For 7 crystals with the zinc-blende structure, the table gives the band gap and lattice parameter a. The calculations used PBE+D3(BJ) as implemented in the unnamed plane-wave code. The mean atomic mass needs no calculation. It follows from the formula.

| crystal | band gap (eV) | a (Å) | mean atomic mass (u) |
|---|---|---|---|
| CaO | 3.4 | 5.199 | 28.0 |
| NaCl | 5.0 | 6.143 | 29.2 |
| CuI | 1.2 | 5.972 | 95.2 |
| LiF | 7.9 | 4.302 | 13.0 |
| BP | 1.2 | 4.507 | 20.9 |
| BeTe | 1.9 | 5.582 | 68.3 |
| CdTe | 0.7 | 6.517 | 120.0 |

Of all entries, CdTe has the largest lattice parameter a (6.517 Å). LiF has the smallest (4.302 Å). The mean atomic mass tends to be higher in crystals whose lattice parameter a is larger. NaCl and CuI go against this tendency. The lattice parameter a of NaCl is larger (6.143 Å against 5.972 Å), yet its mean atomic mass is lower (29.2 u against 95.2 u).